**Computed density of states near the Fermi level and Fermi velocity for a set of crystals of space group I4/mmm**

Calculations with r2SCAN in VASP yielded the density of states near the Fermi level and Fermi velocity of 7 crystals of space group I4/mmm, which are listed below. Structural relaxation had been carried out beforehand using PBEsol. Unlike the other columns, the mean atomic mass is determined by the formula alone and is not a result of the calculations.

| crystal | DOS within 0.2 eV of the Fermi level (states/eV per atom) | mean atomic mass (u) | mean Fermi velocity (×10⁵ m/s) |
|---|---|---|---|
| WGe2 | 0.218 | 110 | 4.736 |
| InHg3 | 0.298 | 179 | 12.476 |
| RbBr3 | 1.197 | 81 | 3.050 |
| Al2Mo | 0.867 | 50 | 3.215 |
| TaIn2Ni | 1.225 | 117 | 2.177 |
| Zr2Pd | 0.603 | 96 | 4.724 |
| CdAg2 | 0.272 | 109 | 14.163 |

Of all entries, TaIn2Ni shows the highest density of states near the Fermi level, 1.225 states/eV per atom, and WGe2 the lowest, 0.218 states/eV per atom. As a rule, though not without exceptions, crystals whose density of states near the Fermi level is higher have a lower Fermi velocity. An exception is InHg3: its density of states near the Fermi level (0.298 states/eV per atom) is higher than that of WGe2 (0.218 states/eV per atom), yet its Fermi velocity (12.476 ×10⁵ m/s) is higher than that of WGe2 (4.736 ×10⁵ m/s).